For 8 crystals of space group Pmm2, the net spin moment per atom and density were calculated in VASP 6.6.1 with LDA, and the table collects the results.

| crystal | net moment per atom (μB) | density (g/cm³) |
|---|---|---|
| Fe3Co4Pd4Pt | 1.403 | 11.6 |
| Fe3Co4Ni4Pt | 1.393 | 10.8 |
| Co3Pd | 1.303 | 10.5 |
| Ni3Pd | 0.542 | 10.4 |
| Hf2TiTaO8 | 0.080 | 9.7 |
| ZrRuPb2O6 | 0.074 | 9.0 |
| FeCoNi2B4 | 0.088 | 7.6 |
| MnBeSeS | 1.206 | 4.0 |

The lowest density in the table belonged to MnBeSeS (4.0 g/cm³), the highest to Fe3Co4Pd4Pt (11.6 g/cm³). Where the net spin moment per atom was larger, the density was usually higher too. One exception was MnBeSeS: its net spin moment per atom was larger than that of Hf2TiTaO8 (1.206 μB against 0.080 μB), yet its density was lower (4.0 g/cm³ against 9.7 g/cm³). For the crystals that contain palladium, 3 in all, the mean density came to 10.8 g/cm³. The others averaged 8.2 g/cm³.